# Calculated volume per atom and density of crystals of three elements

This table contains calculated volume per atom and density for 14 crystals of three elements. Method: PET-OMat-S. Code: UPET.

| crystal | volume per atom (Å³) | density (g/cm³) |
|---|---|---|
| Ni2BC (P-1) | 8.591 | 6.77 |
| AlB2N3 (Cc) | 9.135 | 2.75 |
| LiFe6Si4 (R-3m) | 11.817 | 5.80 |
| MnCuO2 (P-1) | 12.117 | 5.16 |
| TaNbNi6 (P4/mmm) | 12.451 | 10.44 |
| BiVO4 (I4_1/a) | 13.157 | 6.81 |
| Co3Cu3Sn2 (Amm2) | 13.548 | 9.27 |
| KNbO3 (R-3) | 15.988 | 3.74 |
| TlBiO3 (cubic perovskite) | 16.154 | 9.48 |
| TaNb2Ge6 (C222) | 16.481 | 8.98 |
| In4SbN3 (P3m1) | 19.902 | 6.50 |
| Si3Sn5C2 (Cm) | 21.641 | 5.39 |
| CsAu2Cl3 (Cmcm) | 33.684 | 5.20 |
| TaNbS5 (I4mm) | 34.809 | 2.96 |

Within this set, the volume per atom gives no useful indication of the density. Dividing the mean atomic mass in u by the volume per atom in Å³ and multiplying by 1.6605 yields the density in g/cm³. Pair with matching volume per atom but differing density: KNbO3 (15.988 Å³, 3.74 g/cm³) and TlBiO3 (16.154 Å³, 9.48 g/cm³).